Calculated density of states near the Fermi level, maximum shift of a host atom, outward shift of the neighbours and defect formation energy of hafnium vacancies in crystals that contain hafnium

For 8 hafnium vacancies in crystals that contain hafnium, the table gives the density of states near the Fermi level, maximum shift of a host atom, outward shift of the neighbours and defect formation energy as calculated with PBE. The calculations were run in Quantum ESPRESSO.

| crystal | crystal structure | defect | DOS within 0.4 eV of the Fermi level (states/eV per atom) | max. shift of a host atom (Å) | mean outward shift of neighbours (Å) | defect formation energy (eV) |
|---|---|---|---|---|---|---|
| Hf | fcc | Hf vacancy, cell of 26 atoms | 1.4 | 0.05 | 0.05 | 2.02 |
| ZrHf | WC type | Hf vacancy, cell of 35 atoms | 1.0 | 0.03 | −0.01 | 2.22 |
| Zr4Hf3Sn | Pmm2 | Hf vacancy (site 3 of 3), cell of 31 atoms | 1.1 | 0.10 | −0.01 | 2.55 |
| HfNbCN | R3m | Hf vacancy, cell of 27 atoms | 0.3 | 0.17 | 0.07 | 3.89 |
| Zr2HfCN2 | P3m1 | Hf vacancy, cell of 23 atoms | 0.2 | 0.14 | 0.11 | 5.13 |
| HfTiCN | R3m | Hf vacancy, cell of 27 atoms | 0.2 | 0.11 | 0.09 | 5.14 |
| HfTa3C4 | R-3m | Hf vacancy, cell of 31 atoms | 0.3 | 0.07 | 0.06 | 5.91 |
| ZrHfC2 | R-3m | Hf vacancy, cell of 27 atoms | 0.3 | 0.12 | 0.12 | 9.18 |

The defect formation energy ranges from 2.02 eV for the Hf vacancy in Hf to 9.18 eV for the Hf vacancy in ZrHfC2. Across most of the table, the crystals with a larger outward shift of the neighbours are also the ones with a higher defect formation energy. The Hf vacancy in HfTa3C4 and the Hf vacancy in Zr2HfCN2 are one counterexample. The outward shift of the neighbours of the Hf vacancy in Zr2HfCN2 (0.11 Å) is larger than that of the Hf vacancy in HfTa3C4 (0.06 Å), but the defect formation energy of the Hf vacancy in Zr2HfCN2 (5.13 eV) is lower than that of the Hf vacancy in HfTa3C4 (5.91 eV). The 5 crystals that contain carbon have a mean defect formation energy of 5.85 eV, against 2.26 eV for the rest. Each defect is treated as neutral, and its energy is taken with the pure elements as the source and destination of the exchanged atoms.